Density of states near the Fermi level and surface energy in films that contain palladium

This table reports calculated density of states near the Fermi level and surface energy for 20 films that contain palladium. The calculations used PBEsol in the unnamed plane-wave code.

```
crystal          crystal structure    film  DOS within 0.2 eV of the Fermi level (states/eV per atom)  surface energy (J/m²)
Hf2Pd(100)                  I4/mmm   9.8 Å                                                       0.79                  2.282
NiPd(001)                     C2/m   8.6 Å                                                       1.49                  2.080
BaZnPdSb2(110)              P4/nmm   9.5 Å                                                       0.43                  0.708
NiPdSiGe(001)                 P2_1   5.6 Å                                                       0.50                  1.055
TaPd8(100)                  I4/mmm   8.2 Å                                                       1.06                  2.148
BaPdSiGe2(100)                I4mm   9.0 Å                                                       0.44                  0.867
Pd4S(100)                  P-42_1c  10.2 Å                                                       0.83                  1.670
Mn2NiPd(110)                P4/mmm   8.1 Å                                                       0.57                  1.878
NiPd2IrGe2(100)             P4/nmm   3.7 Å                                                       0.72                  1.633
SrPdP(11-20)              P6_3/mmc   8.2 Å                                                       0.71                  1.173
Ni4Pd(10-11)                  R-3m   8.8 Å                                                       1.60                  2.263
Pd2Te3(10-10)                  R-3   8.1 Å                                                       0.48                  0.587
GaPd2Sb(100)                Pmn2_1   3.7 Å                                                       0.53                  1.072
AuPd(110)                   P4/mmm   6.0 Å                                                       1.10                  1.665
AgPd3(100)                  I4/mmm   3.9 Å                                                       1.45                  1.688
GaNiPdAs(010)               Pmn2_1  11.3 Å                                                       0.47                  1.473
PdPt2(110)                  I4/mmm   5.9 Å                                                       1.98                  2.169
PdPtSiGe(010)               Pmc2_1  12.2 Å                                                       0.39                  1.746
Co4Pd3(100)                   C2/m   5.2 Å                                                       1.25                  2.274
ZnPdRuPb(110)                 P4mm   6.8 Å                                                       0.75                  1.011
```

- A higher density of states near the Fermi level generally goes with a higher surface energy in this set.
- ZnPdRuPb(110) and PdPtSiGe(010) run counter to this trend. The density of states near the Fermi level is 0.75 states/eV per atom for ZnPdRuPb(110) and 0.39 states/eV per atom for PdPtSiGe(010), whereas the surface energy is 1.011 J/m² and 1.746 J/m², so that the surface energy of ZnPdRuPb(110) is lower despite its higher density of states near the Fermi level.
- PdPt2(110) has the highest density of states near the Fermi level in the table (1.98 states/eV per atom), and PdPtSiGe(010) the lowest density of states near the Fermi level (0.39 states/eV per atom).